Here we have calculated the formation energy, net spin moment per atom and lattice parameter a for 8 crystals of space group Fm-3m that contain boron, using PBE as the method and VASP 6.6.1 as the program, and collected the results in a table. The mean atomic mass in the table is not a result of the calculations. It follows directly from the chemical formula.

| crystal | formation energy (eV/atom) | mean atomic mass (u) | net moment per atom (μB) | a (Å) |
|---|---|---|---|---|
| V3Co20B6 | −0.28 | 48.15 | 0.44 | 10.398 |
| Fe2Co21B6 | −0.17 | 48.76 | 1.01 | 10.413 |
| Co9Ni12W2B6 | −0.24 | 57.49 | 0.24 | 10.450 |
| Ti3Co20B6 | −0.34 | 47.83 | 0.54 | 10.478 |
| CdCo22B6 | −0.10 | 50.82 | 0.94 | 10.496 |
| Sc3Ni20B6 | −0.44 | 47.37 | 0.00 | 10.624 |
| Ca2Ni21B6 | −0.24 | 47.50 | 0.00 | 10.641 |
| Cr8Ni12Sn3B6 | −0.09 | 53.15 | 0.00 | 10.828 |

Of all the crystals listed, Cr8Ni12Sn3B6 has the largest lattice parameter a (10.828 Å) and V3Co20B6 the smallest (10.398 Å). As a rule of thumb for this table, a larger net spin moment per atom mostly comes with a smaller lattice parameter a, even if not every pair of crystals follows it.

Not every pair follows the trend, however. CdCo22B6 has a larger net spin moment per atom than V3Co20B6, with 0.94 μB compared with 0.44 μB, but its lattice parameter a of 10.496 Å is larger than the 10.398 Å of V3Co20B6. The mean lattice parameter a is 10.447 Å for the 5 crystals that contain cobalt and 10.698 Å for the crystals that remain.